Calculated c-axis Drude plasma energy and product of resistivity and mean free path for elemental crystals

Calculations with WC in FLEUR gave c-axis Drude plasma energy and product of resistivity and mean free path for 11 elemental crystals, as tabulated below. Structural relaxation was done separately, with PBEsol, before these runs.

```json
[
  {"crystal": "Ru", "structure": "hcp", "c-axis Drude plasma energy (eV)": 9.6, "resistivity × mean free path (×10⁻¹⁶ Ω m²)": 4.56},
  {"crystal": "Tc", "structure": "hcp", "c-axis Drude plasma energy (eV)": 9.4, "resistivity × mean free path (×10⁻¹⁶ Ω m²)": 4.78},
  {"crystal": "Os", "structure": "hcp", "c-axis Drude plasma energy (eV)": 9.5, "resistivity × mean free path (×10⁻¹⁶ Ω m²)": 5.49},
  {"crystal": "Re", "structure": "hcp", "c-axis Drude plasma energy (eV)": 8.9, "resistivity × mean free path (×10⁻¹⁶ Ω m²)": 5.80},
  {"crystal": "In", "structure": "I4/mmm", "c-axis Drude plasma energy (eV)": 10.5, "resistivity × mean free path (×10⁻¹⁶ Ω m²)": 6.88},
  {"crystal": "Au", "structure": "I4/mmm", "c-axis Drude plasma energy (eV)": 8.9, "resistivity × mean free path (×10⁻¹⁶ Ω m²)": 8.40},
  {"crystal": "Zn", "structure": "hcp", "c-axis Drude plasma energy (eV)": 10.6, "resistivity × mean free path (×10⁻¹⁶ Ω m²)": 9.21},
  {"crystal": "Li", "structure": "hcp", "c-axis Drude plasma energy (eV)": 6.5, "resistivity × mean free path (×10⁻¹⁶ Ω m²)": 9.55},
  {"crystal": "Tl", "structure": "hcp", "c-axis Drude plasma energy (eV)": 8.7, "resistivity × mean free path (×10⁻¹⁶ Ω m²)": 10.86},
  {"crystal": "Ti", "structure": "hcp", "c-axis Drude plasma energy (eV)": 4.0, "resistivity × mean free path (×10⁻¹⁶ Ω m²)": 11.44},
  {"crystal": "Hf", "structure": "hcp", "c-axis Drude plasma energy (eV)": 4.4, "resistivity × mean free path (×10⁻¹⁶ Ω m²)": 13.65}
]
```

Product of resistivity and mean free path is largest for Hf (13.65 ×10⁻¹⁶ Ω m²) and smallest for Ru (4.56 ×10⁻¹⁶ Ω m²). Product of resistivity and mean free path and c-axis Drude plasma energy tend to move in opposite directions: where product of resistivity and mean free path is larger, c-axis Drude plasma energy is usually lower. Compare Zn and Tc: Zn has the larger product of resistivity and mean free path (9.21 ×10⁻¹⁶ Ω m², 4.78 ×10⁻¹⁶ Ω m²), yet its c-axis Drude plasma energy of 10.6 eV is higher than that of Tc, 9.4 eV.